Calculated values of ionisation energy, surface energy and band gap for 14 films that contain caesium follow. Method: PBEsol. Program: VASP 6.6.1.

\begin{tabular}{lrrrrr}
\hline
crystal & crystal structure & film & ionisation energy (eV) & surface energy (J/m²) & band gap (eV) \\
\hline
Cs2TeI6(111) & Fm-3m & 20.1 Å & 5.649 & 0.1 & 1.27 \\
Cs2TeCl6(111) & Fm-3m & 12.1 Å & 6.061 & 0.1 & 2.66 \\
Cs2SeBr6(111) & Fm-3m & 12.3 Å & 6.159 & 0.1 & 1.94 \\
Cs2RbI3(110) & I4/mmm & 11.3 Å & 5.494 & 0.1 & 3.90 \\
CsScF4(100) & I-4m2 & 4.1 Å & 7.782 & 0.1 & 6.11 \\
Cs2MgCdBr6(10-10) & P-3m1 & 6.6 Å & 5.798 & 0.1 & 3.52 \\
Cs2ScCoBr6(10-10) & P-3m1 & 19.7 Å & 3.301 & 0.1 & 0.87 \\
CsKSiF6(110) & F-43m & 12.1 Å & 7.838 & 0.1 & 6.69 \\
CsPbBr3(100) & I4/mcm & 8.1 Å & 6.048 & 0.1 & 2.55 \\
Cs3I2Br(100) & Cmmm & 9.4 Å & 4.771 & 0.1 & 3.28 \\
Cs2HfS3(010) & P2\_1/m & 7.7 Å & 4.364 & 0.2 & 2.51 \\
Cs2S3(100) & Cmc2\_1 & 7.6 Å & 4.273 & 0.2 & 1.74 \\
CsKSe(110) & half-Heusler & 11.3 Å & 3.309 & 0.2 & 1.71 \\
CsBaI3(010) & Pnma & 10.5 Å & 5.805 & 0.2 & 3.63 \\
\hline
\end{tabular}

Where the ionisation energy is higher, the band gap is usually larger too. Cs2SeBr6(111) runs against this: its ionisation energy is higher than that of Cs2RbI3(110) (6.159 eV against 5.494 eV), yet its band gap is smaller (1.94 eV against 3.90 eV). The same holds for Cs2TeI6(111) against Cs2HfS3(010): ionisation energy 5.649 eV against 4.364 eV, hence higher for Cs2TeI6(111), while the band gap of Cs2TeI6(111) (1.27 eV) is smaller than the 2.51 eV of Cs2HfS3(010). Cs2ScCoBr6(10-10) sits at the bottom in band gap with 0.87 eV. CsKSiF6(110) sits at the top with 6.69 eV.